Crystals of space group I4/mmm compared by formation energy and shear modulus

Here we look at 10 crystals of space group I4/mmm. For each one, the formation energy and shear modulus were computed with PBE, using Quantum ESPRESSO, and the results are collected in the table.

\begin{tabular}{lrr}
\hline
crystal & formation energy (eV/atom) & shear modulus (GPa) \\
\hline
MoSi2 & -0.494 & 180 \\
Sc4AlN5 & -1.710 & 156 \\
Sc2AlN3 & -1.573 & 156 \\
TiMo2 & -0.152 & 87 \\
Pb3SeS2 & -0.554 & 28 \\
TiH2 & -0.508 & 22 \\
Li4AgCl5 & -1.554 & 14 \\
Na4BrCl3 & -1.789 & 13 \\
Cs2Ca2Br5Cl & -2.130 & 11 \\
Sr3Ca5 & 0.018 & 7 \\
\hline
\end{tabular}

Start by finding the ends of the range. MoSi2 has the highest shear modulus in the table, 180 GPa, and Sr3Ca5 has the lowest shear modulus, 7 GPa. The shear modulus and the formation energy do not follow each other in any clear way across these crystals. Group the crystals by whether they contain chlorine. The 3 that do have a mean shear modulus of 13 GPa, the others one of 91 GPa.